The table lists the minimum direct gaps of 12 crystals of space group C2, calculated with rSCAN in GPAW. Before these calculations, the geometries were relaxed with PBEsol. The mean atomic mass requires no calculation, since the formula alone fixes it.

```
crystal      minimum direct gap (eV)  mean atomic mass (u)
Si3Ge2SnN8                     3.014                 32.88
GaAlN2                         2.731                 31.18
YScSi2O7                       5.524                 27.46
LaYSi2O7                       5.410                 36.00
CsRbTiI3Br3                    0.975                 98.52
Si2SnO6                        4.211                 30.10
YAlN2                          2.708                 35.98
LuYSi2O7                       5.423                 39.28
Ga3In2N5                       1.123                 50.88
CsRbZrI3Br3                    2.191                103.33
HfSi3Ge2N8                     2.471                 37.15
CsRbSnI3Br3                    0.918                106.39
```

At the top of the minimum direct gap scale stands YScSi2O7 with 5.524 eV, at the bottom CsRbSnI3Br3 with 0.918 eV. Ordered by mean atomic mass, the crystals fall roughly into the reverse order of minimum direct gap.

One departure from this trend concerns LuYSi2O7 and GaAlN2. Although the mean atomic mass of LuYSi2O7 is higher (39.28 u versus 31.18 u), its minimum direct gap is larger (5.423 eV versus 2.731 eV). Averaged over the 4 crystals that contain oxygen, the minimum direct gap is 5.142 eV, against 2.016 eV for the rest.